For 12 crystals that contain sodium, the refractive index, transverse speed of sound and static permittivity were calculated with PBEsol, using VASP, and the results are collected in the table.

```
crystal             long-wavelength refractive index  transverse speed of sound (km/s)  static relative permittivity
NaLi3H4 (Pm-3m)                                  2.0                              5.70                          20.5
Na2LiRh3O6 (C2/m)                                2.6                              3.26                          18.7
NaTiSnBiO6 (R3)                                  2.5                              3.19                          46.2
Na3Y2InS6 (C2/m)                                 2.4                              2.92                          14.5
Na2SnO3 (Cmcm)                                   1.8                              2.61                          13.5
KNa3O2 (Pn-3m)                                   1.8                              2.43                          11.0
Na2BrCl (P4/mmm)                                 1.7                              2.21                           6.9
NaZn2TlF6 (Pmm2)                                 1.7                              2.15                          24.6
Cs2NaInF6 (Fm-3m)                                1.5                              2.06                           7.5
Na4TlBrCl4 (R-3m)                                1.8                              1.91                           8.2
NaMg2AlSe4 (I-42m)                               2.2                              1.86                           7.4
Na3CaLuSe4 (P-43m)                               2.1                              1.63                           7.5
```

In most pairs of crystals, the one with the higher transverse speed of sound also has the higher static permittivity. The tendency does not hold for Na3Y2InS6 compared with NaZn2TlF6. With 2.92 km/s its transverse speed of sound is higher than the 2.15 km/s of NaZn2TlF6, while its static permittivity of 14.5 is lower than 24.6.